The values below are calculated, not measured. They give the minimum direct gaps of 15 crystals that contain oxygen, from PBEsol runs in GPAW. The crystal structures were relaxed beforehand with PBE. The calculations do not give the mean atomic mass. We obtain it from the formula.

```
crystal,structure,mean atomic mass (u),minimum direct gap (eV)
TaNO,P2_1/c,70,2.083
SrHfO3,I4/mcm,63,4.035
ScBiO3,P6_3/mmc,60,1.782
ZnCdSn2O4,Pm,60,0.804
SrZrHfSnO6,R3m,57,3.349
YTaO4,I-4m2,56,2.961
KTaO3,cubic perovskite,54,2.663
W3MoO12,R-3,52,0.176
BaHfAl2O6,Imm2,47,3.808
CaTi2PbO6,Pmm2,44,2.900
YNbO4,P2/c,41,3.665
SiSnN2O,Cc,38,2.244
BaZrAl2O6,I-42m,38,2.964
LaScAl2O6,P4/mmm,33,2.441
TiO2,P2_1/c,27,2.371
```

The minimum direct gap ranges from 0.176 eV for W3MoO12 to 4.035 eV for SrHfO3. In this table, the mean atomic mass and the minimum direct gap show no clear relation. Some of these crystals exist only on paper. Calculations like these do not show which ones can be made.